Calculated formation energy, lattice parameter b and lattice parameter c of crystals of space group P2_1/m that contain nitrogen

Runs with LDA in CP2K give the formation energy, lattice parameter b and lattice parameter c of 7 crystals of space group P2_1/m that contain nitrogen shown below.

```
crystal	formation energy (eV/atom)	b (Å)	c (Å)
Ti3P2N2	-1.1807	4.4444	7.27
Ge2SiN4	-0.8083	2.9894	7.83
Ge2SnN4	-0.2801	3.1493	8.24
Si3P2N2	-0.5479	3.4417	8.28
SiSn2N4	-0.4274	3.2028	8.30
Ge3P2N2	0.0333	3.5478	8.87
Sn3P2N2	0.1887	3.8369	9.45
```

Sorted by lattice parameter b, the crystals show no clear pattern in lattice parameter c. Replacing one element by the next one down its group raises the lattice parameter b each time: Si3P2N2 3.4417 Å, Ge3P2N2 3.5478 Å, Sn3P2N2 3.8369 Å.